This brief covers 18 crystals that contain barium. Their formation energy and band gap were calculated with r2SCAN, run in GPAW 26.7.0. Not all of these crystals need be makeable, as calculations of this kind do not show that, and some exist only on paper.

| crystal | formation energy (eV/atom) | band gap (eV) |
|---|---|---|
| BaGaGeF (P4/nmm) | −1.8255 | 0.00 |
| BaPt2B2 (I4/mmm) | −0.3985 | 0.00 |
| BaLiAs (P-6m2) | −1.1276 | 0.96 |
| BaIn2AgIr (I4mm) | −0.3004 | 0.00 |
| BaAu2 (P6/mmm) | −0.8113 | 0.00 |
| Ba2HfTiO6 (P4mm) | −3.5031 | 2.90 |
| BaNbO3 (cubic perovskite) | −3.1062 | 0.00 |
| BaAg2SnS4 (C2/m) | −0.7562 | 0.00 |
| Ba3SrCa2Mo2O12 (P-4m2) | −2.9058 | 2.46 |
| Ba2SrTi3O9 (Amm2) | −3.3896 | 2.44 |
| BaGa5 (P6/mmm) | −0.2868 | 0.00 |
| Ba3P4 (Fdd2) | −1.1558 | 0.68 |
| Ba3AlPO7 (P6_3mc) | −2.9589 | 3.78 |
| Ba3SrTa2O9 (P6_3/mmc) | −3.2384 | 4.44 |
| Ba2GeSe2S2 (P2_1/m) | −1.6362 | 2.22 |
| KBaI3 (P4/mbm) | −1.9740 | 3.89 |
| BaTiO3 (cubic perovskite) | −3.3660 | 2.14 |
| BaTiAl2O6 (P4/mmm) | −2.7614 | 0.58 |

The band gap and the formation energy broadly run in opposite directions: crystals with a larger band gap generally have a lower formation energy. For BaLiAs and BaNbO3 the order is different: BaLiAs has the larger band gap (0.96 eV versus 0.00 eV), while its formation energy (−1.1276 eV/atom) is higher than that of BaNbO3 (−3.1062 eV/atom). Splitting the table, the 8 crystals that contain oxygen give a mean formation energy of −3.1537 eV/atom, and the rest give −1.0272 eV/atom.